Using SIESTA with PBE, we computed the work function and net spin moment per atom of 8 films with (001) faces. The table gives the values.

\begin{tabular}{lrrrr}
\hline
crystal & crystal structure & film & work function (eV) & net moment per atom (μB) \\
\hline
Mn3BP2(001) & – & 9 Å, B at the surface & 4.4 & 0.75 \\
Mn3SbP2(001) & – & 9 Å, Sb at the surface & 4.7 & 1.08 \\
Co4Ir(001) & C2/m & 10.7 Å & 4.1 & 1.52 \\
MnP(001) & – & 9 Å, P at the surface & 4.9 & 0.92 \\
Fe5Ni7Ru2(001) & – & 9 Å, Ru at the surface & 4.1 & 1.48 \\
TiFe2O5(001) & Cmcm & 10.1 Å & 4.9 & 1.21 \\
CrTe(001) & rock salt & 11.4 Å & 4.2 & 2.00 \\
Fe(001) & Fd-3m & 4.4 Å & 3.6 & 2.82 \\
\hline
\end{tabular}

There was a general trend in the table for the net spin moment per atom to be smaller when the work function was larger. Comparing TiFe2O5(001) with Mn3BP2(001) gave an exception. TiFe2O5(001) had a larger work function, 4.9 eV against 4.4 eV, and still a net spin moment per atom that was larger, 1.21 μB against 0.75 μB. The net spin moment per atom ranged from 0.75 μB for Mn3BP2(001) to 2.82 μB for Fe(001).